# Volume per atom and lattice parameter c of crystals of space group P31m that contain germanium

Using r2SCAN in VASP, we obtained the volume per atom and lattice parameter c of 14 crystals of space group P31m that contain germanium. The table shows them. Unlike the other columns, the mean atomic mass needs no calculation. The formula gives it.

| crystal | volume per atom (Å³) | c (Å) | mean atomic mass (u) |
|---|---|---|---|
| GeSn6C5 | 17.79 | 6.05 | 70.41 |
| Si6Ge5C | 18.96 | 6.21 | 45.31 |
| Si5Ge4Sn3 | 24.44 | 6.77 | 65.59 |
| SiGe8Sn3 | 25.50 | 6.86 | 80.44 |
| Zn3Si2GeP6 | 19.41 | 6.26 | 42.57 |
| SiGe6Sn5 | 27.29 | 7.00 | 88.12 |
| Mg3Si2GeSb6 | 31.22 | 7.42 | 77.69 |
| Si8GeSn3 | 23.69 | 6.71 | 54.45 |
| Si6GeC5 | 11.76 | 5.28 | 25.10 |
| Si5Ge | 20.48 | 6.37 | 35.51 |
| Mg3Si2GeN6 | 11.16 | 5.28 | 23.81 |
| Mg3Si2GeP6 | 21.65 | 6.61 | 32.30 |
| GePb6C5 | 20.49 | 6.34 | 114.66 |
| Mg3Si2GeAs6 | 24.37 | 6.82 | 54.27 |

The 4 crystals that contain carbon have a mean lattice parameter c of 5.97 Å. The others have a mean of 6.61 Å. The lattice parameter c largely follows the volume per atom. Crystals with a larger volume per atom mostly show a larger lattice parameter c. Si5Ge4Sn3 and Mg3Si2GeAs6 go against this trend. The volume per atom of Si5Ge4Sn3 is larger (24.44 Å³ against 24.37 Å³). Yet its lattice parameter c is smaller: 6.77 Å against 6.82 Å.